The table lists Poisson's ratio, bulk modulus and Debye temperature for 14 crystals of two elements, calculated with PBEsol in the unnamed plane-wave code.

| crystal | structure | Poisson's ratio | bulk modulus (GPa) | elastic Debye temperature (K) |
|---|---|---|---|---|
| MnTe | Cmc2_1 | 0.400 | 41.3 | 143.0 |
| HfZn3 | Fm-3m | 0.367 | 112.3 | 243.1 |
| Zn2Si | antifluorite | 0.366 | 83.0 | 281.3 |
| InAs | Immm | 0.329 | 71.5 | 234.7 |
| SiSn | C2/m | 0.245 | 61.9 | 318.6 |
| Ti5Se4 | I4/m | 0.265 | 93.9 | 381.1 |
| In2Pd | P4/mmm | 0.368 | 81.1 | 197.5 |
| LiCd3 | Cu3Au type | 0.346 | 49.1 | 187.9 |
| TiB | I4_1/amd | 0.151 | 219.9 | 977.7 |
| SrCa | R-3m | 0.308 | 14.3 | 153.8 |
| RhRu3 | Cu3Au type | 0.229 | 332.4 | 580.3 |
| In2Ru | P4/mmm | 0.279 | 118.2 | 318.3 |
| BaBi | P-6m2 | 0.294 | 28.3 | 135.3 |
| ScN | rock salt | 0.190 | 214.2 | 906.7 |

In most cases, the higher the Poisson's ratio, the lower the Debye temperature. HfZn3 and BaBi depart from this. The Poisson's ratio of HfZn3 is higher (0.367 against 0.294), but its Debye temperature is higher (243.1 K against 135.3 K). Compared with SrCa, Zn2Si too has the higher Poisson's ratio (0.366 against 0.308) but a Debye temperature that is higher (281.3 K against 153.8 K). Poisson's ratio ranges from 0.151 for TiB to 0.400 for MnTe.